### Films with (100) faces: electron affinity, band gap and ionisation energy

This table covers 14 films with (100) faces. For each, it gives the electron affinity, band gap and ionisation energy, calculated with PBE in GPAW. The structures come from an earlier relaxation with PBEsol.

```
crystal         crystal structure    film  electron affinity (eV)  band gap (eV)  ionisation energy (eV)
AlGa2P3(100)                I-4m2   5.8 Å                   5.080          0.432                    5.51
Si3GeC2(100)                 Imm2   9.6 Å                   4.640          0.564                    5.20
SiGeSn2O8(100)               Cmm2   9.6 Å                   6.018          0.964                    6.98
Ag2Se(100)                   Cmcm   9.2 Å                   4.092          1.365                    5.46
Al3In2P5(100)                Imm2   8.0 Å                   4.165          1.432                    5.60
NbNO(100)                  I4_1md   7.8 Å                   4.862          1.487                    6.35
ZnSiO3(100)                  C2/m  11.8 Å                   4.792          1.559                    6.35
Cd5SeS4(100)                 Imm2   4.2 Å                   3.630          2.261                    5.89
SiGeO4(100)               P-42_1m   8.6 Å                   5.313          2.875                    8.19
ZrSiO4(100)                 I-4m2   5.6 Å                   2.608          3.228                    5.84
HfO2(100)                P4_2/nmc   8.9 Å                   1.789          3.241                    5.03
ZrTiO4(100)                Pmn2_1   7.8 Å                   3.610          3.709                    7.32
Li2GeO3(100)               Cmc2_1   9.6 Å                   2.320          3.827                    6.15
CsScF4(100)                 I-4m2   8.1 Å                   1.656          6.353                    8.01
```

The band gap largely runs against the electron affinity. Crystals with a larger electron affinity mostly show a smaller band gap. SiGeO4(100) and Ag2Se(100) go against this trend. The electron affinity of SiGeO4(100) is larger (5.313 eV against 4.092 eV). Yet its band gap is larger: 2.875 eV against 1.365 eV. The largest band gap in the table belongs to CsScF4(100) (6.353 eV). The smallest band gap belongs to AlGa2P3(100) (0.432 eV).